### Calculated Poisson's ratio, c-axis product of resistivity and mean free path, phonon-limited resistivity at 300 K and volume per atom for crystals of space group P4/mmm

The Poisson's ratio, c-axis product of resistivity and mean free path, phonon-limited resistivity at 300 K and volume per atom of 7 crystals of space group P4/mmm are given in the table. All of them were obtained from calculations with PBEsol in the unnamed plane-wave code.

| crystal | Poisson's ratio | c-axis product of resistivity and mean free path (×10⁻¹⁶ Ω m²) | resistivity from phonons at 300 K (μΩ cm) | volume per atom (Å³) |
|---|---|---|---|---|
| Ti3AlRu2 | 0.3046 | 18.98 | 53.82 | 14.638 |
| Ti2AlRu | 0.3496 | 15.56 | 62.98 | 14.892 |
| TiAg3 | 0.3693 | 12.20 | 20.43 | 16.507 |
| TaCo2Ir | 0.2645 | 8.47 | 12.74 | 12.688 |
| AgRh3 | 0.2926 | 8.22 | 7.08 | 14.279 |
| TiIr2W | 0.3142 | 8.18 | 19.64 | 14.691 |
| TaVW2 | 0.3561 | 5.88 | 6.44 | 15.419 |

Every crystal holds the same place whether you sort by volume per atom or by Poisson's ratio. The volume per atom is largest for TiAg3 (16.507 Å³) and smallest for TaCo2Ir (12.688 Å³). If you separate out the 4 crystals that contain titanium, their mean volume per atom is 15.182 Å³, compared with 14.129 Å³ for the rest.